I calculated the density and volume per atom of 16 crystals that contain niobium with r2SCAN, using VASP, and the values are collected below. The mean atomic mass is taken from the formula and is not an output of the calculations.

| crystal | structure | density (g/cm³) | volume per atom (Å³) | mean atomic mass (u) |
|---|---|---|---|---|
| HfNbRu4Si4 | P4/mmm | 8.7 | 15.1 | 78.80 |
| Nb3MoCN3 | Pmm2 | 8.3 | 10.8 | 53.59 |
| Nb6BiSb | Pm-3 | 9.8 | 18.8 | 111.02 |
| TiNb | P-3m1 | 6.5 | 17.9 | 70.39 |
| Ti3Nb2C2N3 | Imm2 | 6.4 | 10.3 | 39.55 |
| NbRu | R-3m | 10.2 | 15.9 | 96.99 |
| Ta3NbN4 | Imm2 | 13.5 | 10.7 | 86.47 |
| Hf2NbCN2 | P-3m1 | 11.8 | 11.5 | 81.65 |
| Zr2NbSiC4 | P3m1 | 5.1 | 14.3 | 43.94 |
| NaNbS2 | P6_3/mmc | 4.2 | 17.9 | 45.00 |
| Nb2VN3 | Cm | 7.7 | 10.0 | 46.46 |
| NbGaO4 | I-4m2 | 5.2 | 12.2 | 37.77 |
| LiNb2O5 | Pnma | 4.2 | 13.4 | 34.09 |
| NbWSi2 | Pmc2_1 | 9.4 | 14.7 | 83.23 |
| TaNb | Cmmm | 12.6 | 18.1 | 136.93 |
| TaNb2Ru2W | P4mm | 12.9 | 16.2 | 125.46 |

The density and the mean atomic mass tend to go together: a higher density mostly comes with a higher mean atomic mass. Compared with NaNbS2, NbGaO4 has a higher density (5.2 g/cm³ against 4.2 g/cm³) and still a mean atomic mass that is lower (37.77 u against 45.00 u). The lower density of NaNbS2 comes from the room its atoms occupy. Its volume per atom is 17.9 Å³, compared with 12.2 Å³ for NbGaO4, and this outweighs its heavier atoms. The mean density is 13.0 g/cm³ for the 3 crystals that contain tantalum and 7.5 g/cm³ for the remaining ones.